**Crystals of space group R3m that contain nitrogen: basal-plane product of resistivity and mean free path, density and basal-plane Drude plasma energy**

The table below gives calculated basal-plane product of resistivity and mean free path, density and basal-plane Drude plasma energy for 7 crystals of space group R3m that contain nitrogen, obtained with PBEsol as implemented in VASP.

| crystal | basal-plane product of resistivity and mean free path (×10⁻¹⁶ Ω m²) | density (g/cm³) | basal-plane Drude plasma energy (eV) |
|---|---|---|---|
| Nb3CN | 8.4 | 8.126 | 5.3 |
| TaMoN | 9.3 | 12.899 | 4.8 |
| WMoN | 9.3 | 13.711 | 5.0 |
| ZrTiCN | 10.0 | 6.248 | 6.0 |
| TiWN | 10.4 | 11.405 | 4.8 |
| TiMoN2 | 24.9 | 6.061 | 2.5 |
| AlInSbN | 26.9 | 5.394 | 3.5 |

There is a broad tendency for a higher density to go with a smaller basal-plane product of resistivity and mean free path. One counter-example is TaMoN, whose density of 12.899 g/cm³ is higher than the 8.126 g/cm³ of Nb3CN. Even so, its basal-plane product of resistivity and mean free path is larger, at 9.3 ×10⁻¹⁶ Ω m² compared with 8.4 ×10⁻¹⁶ Ω m². The highest density in the table belongs to WMoN (13.711 g/cm³), and the lowest to AlInSbN (5.394 g/cm³).